We calculated elastic constant C13 and density for 12 crystals of three elements. The method was PET-OMat-S and the program was UPET. The results are collected in the table below.

```
crystal           C13 (GPa)  density (g/cm³)
Al3SbAs2 (I-4m2)      44.29            3.802
ScAgS2 (P3m1)         53.10            4.259
MgZn3Se4 (P-4m2)      42.38            4.556
La2Al3Fe (R-3m)       47.67            5.408
CdPbTe2 (R3m)         20.38            5.664
Ti3NbN4 (P4/mmm)     141.76            6.058
Zr3Nb2Al (R32)        88.56            6.605
AlNiCu2 (R-3m)        94.27            7.177
VFe5Co4 (P4/mmm)     144.49            8.110
GaMo2C (R3m)         148.11            8.496
Ni3PtGe4 (R3)        122.12            9.753
CoNi2Pd (P4/mmm)     152.41            9.783
```

CoNi2Pd has the highest density in the table, 9.783 g/cm³. At the other end, Al3SbAs2 has the lowest density, 3.802 g/cm³. Most crystals with a higher elastic constant C13 also have a higher density. This is a tendency, not a strict rule. The tendency does not hold everywhere. Take ScAgS2 and CdPbTe2. The elastic constant C13 of ScAgS2 is 53.10 GPa and that of CdPbTe2 is 20.38 GPa, so ScAgS2 has the higher elastic constant C13. Even so, the density of ScAgS2 is lower than that of CdPbTe2, 4.259 g/cm³ compared with 5.664 g/cm³.